## Crystals of space group Pmc2_1: calculated density, mean nearest-neighbour distance and formation energy

We calculated the density, mean nearest-neighbour distance and formation energy for 9 crystals of space group Pmc2_1 and collected the results in the table below. The method was PBEsol, and the program was VASP. Whether all of these crystals can be made was not something these calculations revealed. Some of them are found only on paper.

\begin{tabular}{lrrr}
\hline
crystal & density (g/cm³) & mean nearest-neighbour distance (Å) & formation energy (eV/atom) \\
\hline
K2SrCdSb2 & 4.404 & 3.1622 & -0.6249 \\
HfPtSi2 & 11.129 & 2.5415 & -0.6293 \\
TaWSi2 & 11.972 & 2.5056 & -0.2672 \\
ZrTi3Si4 & 4.725 & 2.4994 & -0.8736 \\
ScTaGa2Ni2 & 9.195 & 2.4906 & -0.5013 \\
GaNi2Bi & 10.364 & 2.4484 & -0.1062 \\
MgZn3S4 & 3.612 & 2.3326 & -0.9560 \\
InBPN & 5.192 & 1.8415 & -0.1522 \\
Mg3NiSi2O8 & 3.662 & 1.7602 & -2.5767 \\
\hline
\end{tabular}

The formation energy and the density tended to move together. Crystals whose formation energy was higher mostly had a density that was higher. The trend breaks for InBPN and HfPtSi2. Although the formation energy of InBPN is higher (−0.1522 eV/atom, compared with −0.6293 eV/atom for HfPtSi2), the density of InBPN is lower (5.192 g/cm³, compared with 11.129 g/cm³). The tendency did not hold for GaNi2Bi and TaWSi2 either. Although GaNi2Bi had a higher formation energy (−0.1062 eV/atom, compared with −0.2672 eV/atom for TaWSi2), its density (10.364 g/cm³) was lower than that of TaWSi2 (11.972 g/cm³).